**Shear modulus, elastic constant C33 and bulk modulus of crystals of space group P4/mmm**

Calculations with SevenNet-0 in SevenNet gave the shear modulus, elastic constant C33 and bulk modulus of 7 crystals of space group P4/mmm, which are collected in the table.

```json
[
  {"crystal": "Sr3HfSn2O9", "shear modulus (GPa)": 84.46, "C33 (GPa)": 285, "bulk modulus (GPa)": 147.0},
  {"crystal": "NbMo3", "shear modulus (GPa)": 39.03, "C33 (GPa)": 289, "bulk modulus (GPa)": 238.8},
  {"crystal": "AlCo2Mo", "shear modulus (GPa)": 40.17, "C33 (GPa)": 238, "bulk modulus (GPa)": 139.2},
  {"crystal": "TaCo2Ir", "shear modulus (GPa)": 61.03, "C33 (GPa)": 250, "bulk modulus (GPa)": 227.5},
  {"crystal": "NaCaO2", "shear modulus (GPa)": 33.67, "C33 (GPa)": 145, "bulk modulus (GPa)": 71.7},
  {"crystal": "TaNbPb2O6", "shear modulus (GPa)": 53.22, "C33 (GPa)": 295, "bulk modulus (GPa)": 163.1},
  {"crystal": "Fe2CoPd", "shear modulus (GPa)": 44.46, "C33 (GPa)": 144, "bulk modulus (GPa)": 140.9}
]
```

- Of all entries, TaNbPb2O6 has the highest elastic constant C33 (295 GPa) and Fe2CoPd the lowest (144 GPa).
- In general, the elastic constant C33 is higher where the bulk modulus is higher.
- NbMo3 and TaNbPb2O6 do not follow the tendency. The bulk modulus is 238.8 GPa for NbMo3 and 163.1 GPa for TaNbPb2O6, so higher for NbMo3, while the elastic constant C33 of NbMo3 (289 GPa) is lower than that of TaNbPb2O6 (295 GPa).
- Although AlCo2Mo and Fe2CoPd are close in bulk modulus, at 139.2 GPa and 140.9 GPa, their elastic constant C33 is 238 GPa and 144 GPa respectively.